Calculated band gaps for crystals that contain titanium

Below are band gaps of 15 crystals that contain titanium. None of the values is measured. They were computed in VASP 6.6.1 with PBE0. Structure relaxation used a different method: r2SCAN. The mean atomic mass is not a calculated result. It follows from the formula.

<table>
<tr><th>crystal</th><th>band gap (eV)</th><th>mean atomic mass (u)</th></tr>
<tr><td>Ti4PdPt3Sn4 (P-43m)</td><td>1.773</td><td>113</td></tr>
<tr><td>Ti4PdPt3Si3Sn (R3m)</td><td>2.041</td><td>91</td></tr>
<tr><td>HfTiPb2O6 (Amm2)</td><td>4.536</td><td>74</td></tr>
<tr><td>PbTiO3 (Amm2)</td><td>3.845</td><td>61</td></tr>
<tr><td>BaSrHfTiO6 (Pmmm)</td><td>4.563</td><td>55</td></tr>
<tr><td>Yb2Ti2O7 (Fd-3m)</td><td>5.006</td><td>50</td></tr>
<tr><td>Sr2HfTiO6 (Pmm2)</td><td>4.480</td><td>50</td></tr>
<tr><td>Ba3ZrTi2O9 (P4mm)</td><td>3.992</td><td>50</td></tr>
<tr><td>LiLaHfTiO6 (F-43m)</td><td>4.698</td><td>47</td></tr>
<tr><td>BaSrTi2O6 (Fm-3m)</td><td>3.945</td><td>42</td></tr>
<tr><td>ZrHfTi2O8 (I-4)</td><td>5.546</td><td>41</td></tr>
<tr><td>HfTi3O8 (I-42m)</td><td>4.734</td><td>38</td></tr>
<tr><td>Ti2SnO6 (C2)</td><td>6.080</td><td>34</td></tr>
<tr><td>CaTiO3 (cubic perovskite)</td><td>4.070</td><td>27</td></tr>
<tr><td>ZrTiSi2O8 (P321)</td><td>6.161</td><td>27</td></tr>
</table>

At the top of the band gap range is ZrTiSi2O8, with 6.161 eV. At the bottom is Ti4PdPt3Sn4, with 1.773 eV. The band gap and the mean atomic mass tend to move in opposite directions. Crystals with a larger band gap mostly have a lower mean atomic mass. Yb2Ti2O7 goes against this trend. Its band gap is larger than that of CaTiO3, 5.006 eV against 4.070 eV. Yet its mean atomic mass is higher, 50 u against 27 u. Split the table by whether the crystals contain tin. The 3 that do average 3.298 eV in band gap. The rest average 4.631 eV.